**Calculated densities of states near the Fermi level for crystals that contain arsenic**

The table lists the densities of states near the Fermi level of 8 crystals that contain arsenic, calculated with r2SCAN in GPAW 26.7.0. We take the crystal structures from an earlier relaxation with rev-vdW-DF2. Unlike the other columns, the mean atomic mass follows directly from the formula.

\begin{tabular}{lrrr}
\hline
crystal & structure & DOS within 0.2 eV of the Fermi level (states/eV per atom) & mean atomic mass (u) \\
\hline
GaBAsN & P3m1 & 0.188 & 42.4 \\
WAsI & P-6m2 & 0.920 & 128.6 \\
WAs2 & I4/mmm & 0.666 & 111.2 \\
InAuAsCl & P3m1 & 0.422 & 105.5 \\
WAsBr & P-6m2 & 0.683 & 112.9 \\
Ge2As2O5 & P-3m1 & 0.050 & 41.7 \\
ScInAsI & P-6m2 & 0.356 & 90.4 \\
TlAuAsCl & P3m1 & 0.538 & 127.9 \\
\hline
\end{tabular}

The density of states near the Fermi level peaks at 0.920 states/eV per atom for WAsI and bottoms out at 0.050 states/eV per atom for Ge2As2O5. The table shows a tendency for the density of states near the Fermi level to increase with the mean atomic mass. Compare TlAuAsCl with WAs2: TlAuAsCl has the higher mean atomic mass (127.9 u versus 111.2 u) but the lower density of states near the Fermi level (0.538 states/eV per atom versus 0.666 states/eV per atom). Compare WAsI and TlAuAsCl: similar mean atomic masses (128.6 u, 127.9 u), clearly different densities of states near the Fermi level (0.920 states/eV per atom, 0.538 states/eV per atom).